For 8 antimony-doped crystals, the substitution energy, maximum gap near the Fermi level, distance to the site's neighbours and change in volume per atom were calculated with PBE using VASP, and the results are given below.

| crystal | crystal structure | defect | substitution energy (eV) | max. gap near the Fermi level (eV) | mean distance to neighbours (Å) | change in volume (%) |
|---|---|---|---|---|---|---|
| Sc3GaN4 | Pm | Sb-doped, cell of 32 atoms | 5.21 | 1.485 | 2.81 | 9.91 |
| Cd2SeS | P3m1 | Sb-doped, cell of 36 atoms | 2.31 | 0.222 | 2.81 | 1.98 |
| Al4In3As2P5 | Cm | Sb-doped, cell of 28 atoms | 0.80 | 0.809 | 2.72 | 1.57 |
| Si5Sn | P2/m | Sb-doped, cell of 24 atoms | 0.42 | 0.203 | 2.66 | -0.47 |
| MgHg4S5 | R3m | Sb-doped, cell of 30 atoms | 0.98 | 0.261 | 2.65 | 0.82 |
| Si3Ge2 | Cm | Sb-doped, cell of 30 atoms | 1.03 | 0.517 | 2.63 | 1.88 |
| Al5GaAs3P3 | Cm | Sb-doped, cell of 24 atoms | 0.86 | 1.120 | 2.60 | 2.07 |
| TiMnO3 | R-3 | Sb-doped, cell of 40 atoms | 6.28 | 0.454 | 2.15 | 2.21 |

Crystals with a higher substitution energy mostly had a larger change in volume per atom as well. One exception was Sb-doped Si3Ge2: its substitution energy was higher than that of Sb-doped Al5GaAs3P3 (1.03 eV against 0.86 eV), yet its change in volume per atom was smaller (1.88 % against 2.07 %). Sb-doped Sc3GaN4 had the largest change in volume per atom in the table (9.91 %), and Sb-doped Si5Sn had the smallest change in volume per atom (-0.47 %).

Only neutral defects were considered, with energies for atoms exchanged with the pure elements.